**Mean nearest-neighbour distance, minimum direct gap and density calculated for crystals of space group Cmcm that contain oxygen**

For 9 crystals of space group Cmcm that contain oxygen we have calculated the mean nearest-neighbour distance, minimum direct gap and density with PBEsol, using SIESTA, and the results are collected in the following table.

```
crystal  mean nearest-neighbour distance (Å)  minimum direct gap (eV)  density (g/cm³)
MgTi2O5                                1.890                     2.87             3.64
MgZr2O5                                2.029                     4.38             4.41
MgSn2O5                                2.048                     1.61             5.25
MgHf2O5                                2.013                     4.85             7.25
TaVO5                                  1.804                     1.12             4.76
Sc2SnO5                                2.037                     3.39             4.43
NaHO                                   1.430                     2.95             2.14
CaSO4                                  1.641                     6.50             2.98
SrBiIO2                                2.555                     3.13             6.61
```

The highest density in the table belongs to MgHf2O5 (7.25 g/cm³), the lowest to NaHO (2.14 g/cm³). A higher density mostly goes together with a larger mean nearest-neighbour distance in this table, although some crystals depart from this. MgHf2O5 is an exception: its density is higher than that of MgSn2O5 (7.25 g/cm³ against 5.25 g/cm³), yet its mean nearest-neighbour distance is smaller, 2.013 Å against 2.048 Å. Consider the series MgTi2O5 3.64 g/cm³, MgZr2O5 4.41 g/cm³, MgHf2O5 7.25 g/cm³. One element is replaced by the next one down its group, and each time the density increases.